Maximum atomic spin moment and gap between filled and empty levels across point defects in crystals that contain germanium

So we have 6 point defects in crystals that contain germanium. For each, the table shows the maximum atomic spin moment and gap between filled and empty levels, calculated with PBE. The code was GPAW 26.7.0.

```
crystal    crystal structure                                                               defect  max. spin moment of an atom (μB)  gap between filled and empty levels (eV)
Li6MoGeO8                 P2                                                              12.5% F                               0.7                                      0.61
Ge3Sn3N8                 P-6                                     H interstitial, cell of 29 atoms                               0.2                                      0.45
Si2GeN4                   Pm                                                              6.25% C                               0.2                                      0.44
Si2GeO6                   C2                                                             12.5% Al                               0.1                                      0.02
Ge4Te3Se                   –                                                      8.33% Sb, sheet                               0.1                                      0.00
Ca2Ge                 I4/mmm  Na-doped, +1.5% biaxial strain in the (001) plane, cell of 24 atoms                               0.0                                      0.00
```

Now compare the gap between filled and empty levels with the maximum atomic spin moment. A larger gap between filled and empty levels mostly comes with a larger maximum atomic spin moment.